**Calculated change in volume per atom and distance to the site's neighbours of point defects in crystals that contain palladium**

We calculate the change in volume per atom and distance to the site's neighbours of 16 point defects in crystals that contain palladium with PET-OMAD-S in UPET 0.3.1, and the table below gives the results.

| crystal | crystal structure | defect | change in volume (%) | mean distance to neighbours (Å) |
|---|---|---|---|---|
| BaPd2AsP | P4mm | 25% Sr | -5.92 | 3.3236 |
| CaPd2Ge2 | I4/mmm | Sr-doped, cell of 25 atoms | 1.07 | 3.3070 |
| SrPd2 | cubic Laves | 12.5% Ba | 0.74 | 3.2886 |
| Mg2AgPd | Cmmm | Au-doped, +1.2% biaxial strain in the (110) plane, cell of 32 atoms | -0.17 | 3.0378 |
| Y3Pd4 | R-3 | 12.5% Au | 1.15 | 2.9622 |
| Ti2ZnPd | P4/mmm | Cd-doped, −1% biaxial strain in the (001) plane, cell of 32 atoms | 0.99 | 2.8960 |
| Pd4Si3Ge | R3 | Sn-doped, cell of 32 atoms | 1.44 | 2.8639 |
| NaLiPd6 | C2/m | 16.7% Pt, +2% biaxial strain in the (001) plane | 0.21 | 2.7409 |
| PdTe2 | Pa-3 | Cu-doped, cell of 24 atoms | -0.43 | 2.6980 |
| Pd2Pt2Si3Ge | Pm | 16.7% Ga | 0.56 | 2.6581 |
| PdSe2 | Pa-3 | 6.25% Sb | 0.96 | 2.6278 |
| PdAs2 | Pa-3 | Sn-doped, cell of 24 atoms | 1.59 | 2.5976 |
| LaPd2Ge2 | I4/mmm | 25% Ga | 0.29 | 2.5219 |
| CuPdP | P-62m | 11.1% S | 0.45 | 2.5050 |
| LaPd2Sb2 | P4/nmm | 6.25% Ge | -0.90 | 2.4883 |
| Pd3B | Pnma | 25% C | -0.05 | 2.1213 |

Of all entries, Sn-doped PdAs2 shows the largest change in volume per atom (1.59 %) and BaPd2AsP with 25% Sr the smallest change in volume per atom (-5.92 %). No clear tendency connects distance to the site's neighbours and change in volume per atom in the table. BaPd2AsP with 25% Sr and SrPd2 with 12.5% Ba have nearly the same distance to the site's neighbours (3.3236 Å and 3.2886 Å), but clearly different values of change in volume per atom: -5.92 % and 0.74 %.